Using the unnamed code with PBEsol, elastic constant C33, density and basal-plane product of resistivity and mean free path were computed for 8 crystals of space group P6_3/mmc, and these values make up the table below.

```
crystal	C33 (GPa)	density (g/cm³)	basal-plane product of resistivity and mean free path (×10⁻¹⁶ Ω m²)
LiLaSi	84	4.30	59.36
NaIn2	25	5.43	22.68
Sc2Ge	155	4.74	18.97
OsB2	910	13.11	18.55
Al2Re	209	8.23	15.02
Y	88	4.79	13.96
Ti2Zn	221	5.74	12.07
CuAgSi	135	7.72	11.37
```

Of all entries, OsB2 shows the highest elastic constant C33 (910 GPa), while NaIn2 shows the lowest (25 GPa). Density and elastic constant C33 tend to move together here, a higher density mostly coming with a higher elastic constant C33. Against the tendency, NaIn2 combines a higher density than Sc2Ge (5.43 g/cm³ against 4.74 g/cm³) with an elastic constant C33 that is lower (25 GPa against 155 GPa).